Point defects in crystals that contain zinc: change in volume per atom and distance to the site's neighbours

Here we compare 8 point defects in crystals that contain zinc. For each, the table gives the change in volume per atom and distance to the site's neighbours. These were calculated with PET-OMat-S, using UPET.

| crystal | crystal structure | defect | change in volume (%) | mean distance to neighbours (Å) |
|---|---|---|---|---|
| Zn2GaAgSe4 | I-42m | Cl-doped, cell of 32 atoms | 1.01 | 2.764 |
| Zn3HgSe2S2 | Amm2 | 25% Sb | 4.88 | 2.593 |
| Zn6TeS5 | Cm | Ga-doped, cell of 24 atoms | 1.54 | 2.491 |
| ZnAl2Se4 | I-4 | 10% Ge | 0.04 | 2.476 |
| Mg2ZnO3 | C2/m | Cd-doped, cell of 36 atoms | 2.61 | 2.273 |
| MgZn3O4 | P3m1 | Y-doped, cell of 32 atoms | 3.55 | 2.136 |
| ZnAl2O4 | spinel | Cd-doped, cell of 56 atoms | 1.40 | 2.108 |
| ZnSiN2 | Pna2_1 | Al-doped, cell of 32 atoms | 1.15 | 1.869 |

- The distance to the site's neighbours and the change in volume per atom show no clear relation in this table.
- Y-doped MgZn3O4 and Cd-doped ZnAl2O4 are a useful pair. They share nearly the same distance to the site's neighbours (2.136 Å and 2.108 Å). Yet their change in volume per atom is clearly different (3.55 % and 1.40 %).
- Among the crystals that contain selenium, 3 in all, the mean distance to the site's neighbours is 2.611 Å. Among the remaining ones it is 2.175 Å.